Crystals with the wurtzite structure: band gap and Debye temperature

The band gap and Debye temperature of 8 crystals with the wurtzite structure were calculated with r2SCAN in GPAW and are gathered in the table that follows.

| crystal | band gap (eV) | elastic Debye temperature (K) |
|---|---|---|
| ZnTe | 1.88 | 231.06 |
| HgSe | 0.00 | 140.10 |
| SiC | 2.68 | 1184.27 |
| GeC | 2.71 | 756.90 |
| AlSb | 1.42 | 296.08 |
| GeSn | 0.00 | 272.25 |
| CdTe | 1.22 | 160.74 |
| AlP | 2.31 | 558.38 |

There is a broad tendency for the band gap to follow the Debye temperature, so that a higher Debye temperature mostly comes with a larger band gap. Compare GeSn with CdTe. The former has the higher Debye temperature, 272.25 K against 160.74 K, but its band gap is smaller, 0.00 eV against 1.22 eV.